Calculated electron affinity, ionisation energy and mean nearest-neighbour distance of films with (010) faces

The table below gives the electron affinity, ionisation energy and mean nearest-neighbour distance of 6 films with (010) faces, which I calculated with PBEsol in GPAW 26.7.0.

| crystal | crystal structure | film | electron affinity (eV) | ionisation energy (eV) | mean nearest-neighbour distance (Å) |
|---|---|---|---|---|---|
| GaAlAs2(010) | Pmc2_1 | 20.8 Å | 3.98 | 5.1 | 2.444 |
| HfSiO4(010) | Cmmm | 6.5 Å | 5.28 | 7.4 | 1.836 |
| Al6As5P(010) | Cm | 12.0 Å | 4.46 | 5.4 | 2.413 |
| GaCuTeSe(010) | Cc | 12.3 Å | 4.04 | 4.9 | 2.424 |
| ZnCdHgTe3(010) | Imm2 | 6.7 Å | 3.84 | 5.1 | 2.690 |
| Al3As2P(010) | Imm2 | 11.9 Å | 4.45 | 5.4 | 2.394 |

As a rule, a larger electron affinity goes with a smaller mean nearest-neighbour distance here, with some exceptions. Al6As5P(010) and Al3As2P(010) go against this: Al6As5P(010) has the larger electron affinity of the two (4.46 eV against 4.45 eV), yet its mean nearest-neighbour distance is larger (2.413 Å against 2.394 Å). The mean nearest-neighbour distance is largest for ZnCdHgTe3(010) and smallest for HfSiO4(010).